## Summary of distance to the site's neighbours and change in volume per atom across point defects in crystals that contain silicon

Calculated distance to the site's neighbours and change in volume per atom for 10 point defects in crystals that contain silicon are tabulated here. Method: MACE-MPA-0, program: MACE.

| crystal | crystal structure | defect | mean distance to neighbours (Å) | change in volume (%) |
|---|---|---|---|---|
| SiC | R3m | 3.57% In | 2.1098 | 1.693 |
| SiO2 | P1 | S-doped, cell of 60 atoms | 2.1173 | 1.001 |
| MnCo2Si | Heusler | 6.25% Fe | 2.4213 | −0.132 |
| NiRuSi2 | Pmn2_1 | 25% Al | 2.5307 | 2.193 |
| TiCoNiSi6 | P3m1 | 16.7% Ga | 2.5931 | 2.575 |
| CoNiPt2Si4 | Pm | Al-doped, cell of 32 atoms | 2.5967 | 1.654 |
| CoNi4Si10 | Immm | 10% In | 2.6844 | 4.381 |
| SiGe2Sn | R3m | 25% Bi | 2.7064 | 1.401 |
| WSi2 | P6_222 | 5.56% Sn | 2.7081 | 2.063 |
| BaSi2 | Pnma | 6.25% Cl | 3.1438 | 1.461 |

The distance to the site's neighbours spans 2.1098 Å (SiC with 3.57% In) to 3.1438 Å (BaSi2 with 6.25% Cl). This table shows no consistent relation between the change in volume per atom and the distance to the site's neighbours.